### Work function, density of states near the Fermi level and net spin moment per atom of films with (110) faces that contain iron

We consider 15 films with (110) faces that contain iron. Their work function, density of states near the Fermi level and net spin moment per atom were calculated with SIESTA 5.4.2 at the PBE level and are listed below. The calculations use structures that had previously been relaxed with PBEsol.

| crystal | crystal structure | film | work function (eV) | DOS within 0.2 eV of the Fermi level (states/eV per atom) | net moment per atom (μB) |
|---|---|---|---|---|---|
| FePt2Mo(110) | P4/mmm | 7.7 Å | 4.521 | 0.83 | 0.809 |
| AlFe(110) | CsCl type | 8.0 Å | 4.378 | 0.90 | 0.721 |
| FeCoNi(110) | I4mm | 8.7 Å | 4.306 | 1.09 | 1.703 |
| Fe3Si(110) | Fm-3m | 5.9 Å | 4.602 | 0.91 | 1.570 |
| Fe2NiSi(110) | F-43m | 7.9 Å | 4.611 | 0.72 | 1.240 |
| FeNi(110) | P4/mmm | 3.5 Å | 4.390 | 0.97 | 1.813 |
| MnFe2Ni3(110) | Pmmm | 8.1 Å | 4.623 | 0.81 | 1.785 |
| Fe2CoPt(110) | Pmmm | 8.5 Å | 4.699 | 0.85 | 1.957 |
| FeRu2Sn(110) | Heusler | 6.5 Å | 4.353 | 1.03 | 0.925 |
| Fe2NiPt(110) | Pmmm | 4.2 Å | 4.769 | 1.08 | 1.810 |
| Fe2CoNi(110) | P4/mmm | 8.1 Å | 4.559 | 0.73 | 1.996 |
| FeCo2Ge(110) | Heusler | 4.0 Å | 4.448 | 0.89 | 1.302 |
| FeCoB(110) | Fmmm | 3.6 Å | 4.159 | 0.77 | 1.130 |
| Fe2PdPt(110) | Pmmm | 8.7 Å | 4.780 | 0.87 | 1.688 |
| FeCo2Pt(110) | Pmmm | 4.2 Å | 4.847 | 0.98 | 1.698 |

- FeCoNi(110) shows the highest density of states near the Fermi level in the table (1.09 states/eV per atom), while the lowest belongs to Fe2NiSi(110) (0.72 states/eV per atom).
- Knowing the work function of a crystal in this table does not allow a reliable estimate of its density of states near the Fermi level.
- With work function values of 4.602 eV and 4.611 eV, Fe3Si(110) and Fe2NiSi(110) are close in this respect. Their densities of states near the Fermi level, 0.91 states/eV per atom and 0.72 states/eV per atom, are not.